The table below lists the elastic constant C33, shear modulus, elastic constant C11 and elastic constant C44 of 12 crystals that contain tantalum, all calculated with PET-OMAD-S in UPET.

| crystal | structure | C33 (GPa) | shear modulus (GPa) | C11 (GPa) | C44 (GPa) |
|---|---|---|---|---|---|
| BaTaTe3 | P6_3/mmc | 95.63 | 14.1 | 66.11 | 8.10 |
| TaNbVC2 | R3m | 391.61 | 112.0 | 419.71 | 92.53 |
| Li2TaNbO6 | R-3 | 261.54 | 89.7 | 250.48 | 100.88 |
| TiTaAl2Ru4 | R-3m | 364.76 | 113.9 | 368.57 | 116.56 |
| HfTaNbC3 | I4mm | 599.40 | 160.0 | 474.35 | 121.48 |
| TaMoN | P4/nmm | 548.55 | 160.1 | 481.82 | 143.05 |
| Ta2NbCN2 | P-6m2 | 660.89 | 174.2 | 500.13 | 163.15 |
| TaNb4CN4 | P3m1 | 672.29 | 178.5 | 508.21 | 164.47 |
| Ta3Nb2VN6 | P31m | 603.94 | 164.1 | 465.72 | 186.83 |
| TaP | WC type | 405.12 | 112.7 | 268.70 | 191.07 |
| Ta5NbN6 | P-6 | 622.52 | 176.2 | 483.53 | 200.90 |
| TiTa4WC6 | P3m1 | 446.28 | 154.7 | 495.97 | 202.07 |

TaNb4CN4 has the highest shear modulus in the table, 178.5 GPa, while BaTaTe3 has the lowest, 14.1 GPa. Where the shear modulus is higher, the elastic constant C33 tends to be higher too.

Compare TiTaAl2Ru4 with TaNbVC2. The shear modulus is higher for TiTaAl2Ru4, 113.9 GPa against 112.0 GPa, and still the elastic constant C33 of TiTaAl2Ru4 is lower: 364.76 GPa against 391.61 GPa. The 5 crystals that contain nitrogen have a mean shear modulus of 170.6 GPa, while the others average 108.2 GPa.